Band gaps: results for crystals of space group Fm-3m

Here are the calculated band gaps of 13 crystals of space group Fm-3m. Method: LDA, run in GPAW. Geometries were taken from an earlier relaxation with r2SCAN. The mean atomic mass was not computed. It is taken from each formula.

```
crystal     band gap (eV)  mean atomic mass (u)
K3SbCl6             3.198                    45
Cs2InAgF6           1.814                    60
Sr6ZrO8             3.683                    50
Rb2SnCl6            2.311                    56
Ba2ZnWS6            0.000                    72
Ba2ZnWSe6           0.000                   100
Sr6SnO8             2.299                    51
Rb2AgBiCl6          1.533                    70
Ba2ZrTiO6           2.271                    51
Cs2PtI6             0.417                   136
Tl2SnCl6            2.223                    82
Sr6TiO8             3.186                    47
Ba2ZnWO6            2.959                    62
```

For the 5 crystals that contain oxygen, the band gap averages 2.880 eV. The remaining crystals average 1.437 eV. The band gap and the mean atomic mass mostly run against each other: a larger band gap usually means a lower mean atomic mass.

Compare Ba2ZnWO6 and Ba2ZrTiO6. Ba2ZnWO6 has a larger band gap (2.959 eV, against 2.271 eV for Ba2ZrTiO6), but a higher mean atomic mass (62 u, against 51 u). The same holds for Tl2SnCl6 and Rb2AgBiCl6. Tl2SnCl6 has a larger band gap than Rb2AgBiCl6 (2.223 eV and 1.533 eV). Its mean atomic mass, however, is higher (82 u and 70 u).

With LDA, band gaps usually come out smaller than measured.